**A table of net spin moment per atom and volume per atom for crystals of space group P4/mmm that contain palladium**

This table gathers 9 crystals of space group P4/mmm that contain palladium and gives the net spin moment per atom and volume per atom of each, as LDA predicts them in VASP.

```
crystal      net moment per atom (μB)  volume per atom (Å³)
FePd6Si                          0.00                 13.63
CoPd6Si                          0.00                 13.50
Fe2Pd4SiGe                       0.68                 13.10
FePd                             1.55                 12.75
Fe5Co3Pd2                        1.87                 11.46
FePd6Sb                          0.55                 14.59
Fe2Pd9Pt                         0.75                 13.85
Fe2Ni2Pd5Si                      0.80                 12.67
FeCo2Pd                          1.50                 11.38
```

Sort the crystals by net spin moment per atom, and their volumes per atom mostly run the other way. The trend does not hold for Fe2Pd9Pt and CoPd6Si. The net spin moment per atom of Fe2Pd9Pt (0.75 μB) exceeds that of CoPd6Si (0.00 μB), while the volume per atom of Fe2Pd9Pt (13.85 Å³) is larger than the 13.50 Å³ of CoPd6Si. The 3 crystals that contain cobalt have a mean volume per atom of 12.11 Å³, while the others average 13.43 Å³.